### Exercise: comparing electron affinity, mean nearest-neighbour distance and minimum direct gap across films that contain gallium

Using PBE as implemented in Quantum ESPRESSO, the electron affinity, mean nearest-neighbour distance and minimum direct gap were calculated for 13 films that contain gallium. The results are shown below.

```
crystal          crystal structure                    film  electron affinity (eV)  mean nearest-neighbour distance (Å)  minimum direct gap (eV)
GaInAsP(010)                Pmc2_1                  14.3 Å                     4.1                                 2.48                     0.72
Ga3SbAsP(11-20)               P3m1                   6.2 Å                     4.6                                 2.46                     0.50
Ga2InAsP2(100)                   –  8 Å, As at the surface                     3.9                                 2.42                     1.35
Ga5AsP4(100)                  Imm2                   7.9 Å                     4.0                                 2.37                     1.26
AlGa4P5(100)                  Imm2                   5.8 Å                     4.9                                 2.36                     0.81
AlGaInP3(010)                   Cm                   4.0 Å                     3.6                                 2.35                     2.08
Ga2AsP(11-20)                 P3m1                   4.0 Å                     3.7                                 2.34                     1.91
Al2GaInP4(010)                  Cm                   4.0 Å                     3.7                                 2.33                     2.22
GaP(0001)                     R-3m                   6.4 Å                     3.2                                 2.28                     2.12
GaN(110)               zinc blende                   9.6 Å                     4.3                                 1.93                     1.54
GaAlN2(11-20)                 P3m1                   7.9 Å                     3.6                                 1.87                     2.06
AlGaO3(0001)                   R-3                   8.9 Å                     3.1                                 1.87                     3.48
GaCuO2(11-20)             P6_3/mmc                   6.0 Å                     4.2                                 1.87                     0.71
```

Here the electron affinity and the minimum direct gap tend to move in opposite directions. Check AlGa4P5(100) and GaCuO2(11-20) for yourself. AlGa4P5(100) has the larger electron affinity (4.9 eV, against 4.2 eV for GaCuO2(11-20)), yet its minimum direct gap (0.81 eV) is larger than that of GaCuO2(11-20) (0.71 eV). Likewise, Al2GaInP4(010) and AlGaInP3(010) do not follow the tendency. For Al2GaInP4(010) we find an electron affinity of 3.7 eV and a minimum direct gap of 2.22 eV, for AlGaInP3(010) an electron affinity of 3.6 eV and a minimum direct gap of 2.08 eV. So Al2GaInP4(010) has the larger electron affinity, while its minimum direct gap is larger. In this set, no crystal has an electron affinity above that of AlGa4P5(100) (4.9 eV), and none has one below that of AlGaO3(0001) (3.1 eV).